Crystals that contain aluminium and their effective electron mass, effective hole mass and band gap

The effective electron mass, effective hole mass and band gap of 7 crystals that contain aluminium were calculated with optB88-vdW in SIESTA, and the results are collected in the following table. Prior to these calculations, all structures were relaxed with PBE+D3(BJ). Unlike the other columns, the mean atomic mass is determined by the formula alone and was not calculated.

```
crystal	structure	electron mass (mₑ)	hole mass (mₑ)	mean atomic mass (u)	band gap (eV)
NbAlAs2Br2	Pm	0.55	0.70	71.6	0.3
Al2CdSiO6	P-3m1	0.41	1.40	29.0	0.4
Al4TeSeS2	P3m1	0.58	0.32	47.3	0.5
HfZnAl2O6	P-3m1	1.59	1.76	39.4	1.1
AlGaSeS	P3m1	0.56	0.40	51.9	1.3
MgAl2SiO6	P-3m1	0.48	1.30	20.2	1.4
AlB7N8	P-6m2	0.69	1.34	13.4	2.6
```

The band gap ranges from 0.3 eV for NbAlAs2Br2 to 2.6 eV for AlB7N8. A higher mean atomic mass is, for most entries, accompanied by a smaller band gap. One exception concerns AlGaSeS and Al2CdSiO6. The mean atomic mass is higher for AlGaSeS (51.9 u) than for Al2CdSiO6 (29.0 u), whereas the band gap is larger for AlGaSeS (1.3 eV) than for Al2CdSiO6 (0.4 eV).